Here we compare 8 crystals of space group C2/m. For each, the table gives the minimum optical phonon frequency, shear modulus and formation energy. These were calculated with PBEsol, using the unnamed code.

```json
[
  {"crystal": "SnPb3Te4", "min. optical phonon at Γ (cm⁻¹)": 38.3, "shear modulus (GPa)": 28, "formation energy (eV/atom)": -0.352},
  {"crystal": "Sr4TiSnO8", "min. optical phonon at Γ (cm⁻¹)": 59.2, "shear modulus (GPa)": 66, "formation energy (eV/atom)": -2.813},
  {"crystal": "Sn5PbS6", "min. optical phonon at Γ (cm⁻¹)": -59.1, "shear modulus (GPa)": 32, "formation energy (eV/atom)": -0.486},
  {"crystal": "TaNb3V2C6", "min. optical phonon at Γ (cm⁻¹)": 85.3, "shear modulus (GPa)": 212, "formation energy (eV/atom)": -0.571},
  {"crystal": "Sc6InN7", "min. optical phonon at Γ (cm⁻¹)": 122.6, "shear modulus (GPa)": 148, "formation energy (eV/atom)": -1.730},
  {"crystal": "Sc6GaN7", "min. optical phonon at Γ (cm⁻¹)": 106.0, "shear modulus (GPa)": 148, "formation energy (eV/atom)": -1.771},
  {"crystal": "WMo2N3", "min. optical phonon at Γ (cm⁻¹)": 109.7, "shear modulus (GPa)": 244, "formation energy (eV/atom)": -0.533},
  {"crystal": "Sc6AlN7", "min. optical phonon at Γ (cm⁻¹)": 179.9, "shear modulus (GPa)": 162, "formation energy (eV/atom)": -1.920}
]
```

The shear modulus and the minimum optical phonon frequency tend to go together. A higher shear modulus mostly comes with a higher minimum optical phonon frequency. One exception is TaNb3V2C6 against Sc6InN7. TaNb3V2C6 has the higher shear modulus (212 GPa against 148 GPa). Yet its minimum optical phonon frequency is lower: 85.3 cm⁻¹ against 122.6 cm⁻¹. Consider the 3 crystals that contain tin. Their shear modulus averages 42 GPa. For all other crystals, the average is 183 GPa. The range of the shear modulus runs from 28 GPa for SnPb3Te4 to 244 GPa for WMo2N3.

In the phonon table, a negative frequency stands for an imaginary one. An imaginary frequency means that the structure is not stable in this form.